Each row is one of 8 crystals of space group Fm-3m that contain barium. The columns give the lattice parameter a, shear modulus, Poisson's ratio and bulk modulus. These were calculated in VASP with PBEsol.

| crystal | a (Å) | shear modulus (GPa) | Poisson's ratio | bulk modulus (GPa) |
|---|---|---|---|---|
| Ba2FeTeO6 | 8.1698 | 74 | 0.28 | 143.5 |
| Ba2RuH6 | 7.9274 | 21 | 0.30 | 45.2 |
| Cs3Ba | 11.3240 | 1 | 0.30 | 3.2 |
| Ba2ZnWO6 | 8.0900 | 63 | 0.31 | 143.3 |
| CsBa3 | 10.1254 | 3 | 0.32 | 6.3 |
| Ba2NbFeO6 | 8.0630 | 59 | 0.33 | 149.6 |
| KBa3 | 9.9403 | 3 | 0.34 | 7.2 |
| K3Ba | 10.2823 | 2 | 0.35 | 4.9 |

The largest value of the lattice parameter a is 11.3240 Å, for Cs3Ba. The smallest is 7.9274 Å, for Ba2RuH6. Crystals with a larger lattice parameter a mostly have a lower bulk modulus. Compare Ba2FeTeO6 and Ba2RuH6. Ba2FeTeO6 has a larger lattice parameter a, 8.1698 Å against 7.9274 Å. Yet its bulk modulus is higher, 143.5 GPa against 45.2 GPa. For Ba2RuH6, the lattice parameter a is 7.9274 Å and the bulk modulus is 45.2 GPa. For Ba2NbFeO6, they are 8.0630 Å and 149.6 GPa. So the lattice parameter a matches closely, but the bulk modulus clearly differs.